### Worked example: maximum shift of a host atom and defect formation energy of point defects in crystals that contain scandium

Using SevenNet 0.13.0 with SevenNet-l3i5+D3(BJ), maximum shift of a host atom and defect formation energy were computed for 9 point defects in crystals that contain scandium, and these values make up the table below.

| crystal | crystal structure | defect | max. shift of a host atom (Å) | defect formation energy (eV) |
|---|---|---|---|---|
| Sc2AlInN4 | R-3m | Sc-on-In antisite, cell of 32 atoms | 0.04 | −4.7 |
| Sc2Al2InN5 | R3m | Al vacancy (site 1 of 2), cell of 39 atoms | 0.17 | 7.0 |
| Sc2AlGaO6 | R3 | Sc vacancy (site 2 of 2), cell of 39 atoms | 0.23 | 11.8 |
| Sc3GaN4 | P-43m | Sc vacancy, cell of 31 atoms | 0.25 | 9.3 |
| LaSc2BiO6 | R3 | Sc vacancy (site 2 of 2), cell of 29 atoms | 0.44 | 10.9 |
| ScSb3Te4Se2 | Pm | Te vacancy (site 2 of 4), cell of 29 atoms | 0.45 | 1.5 |
| ScNbPb2O6 | Amm2 | O vacancy (next to 1 Nb), cell of 29 atoms | 0.61 | 4.7 |
| ScAlIn2O6 | Cm | In interstitial, cell of 31 atoms | 0.95 | 2.3 |
| YScInN3 | Pmmm | Y interstitial, cell of 25 atoms | 1.60 | 5.4 |

For this set, knowing defect formation energy tells us little about maximum shift of a host atom. At the top of the range stands the Sc vacancy in Sc2AlGaO6, with a defect formation energy of 11.8 eV. At the bottom stands the Sc-on-In antisite in Sc2AlInN4, with −4.7 eV. For these neutral defects, the energies correspond to exchanging atoms with the pure elements.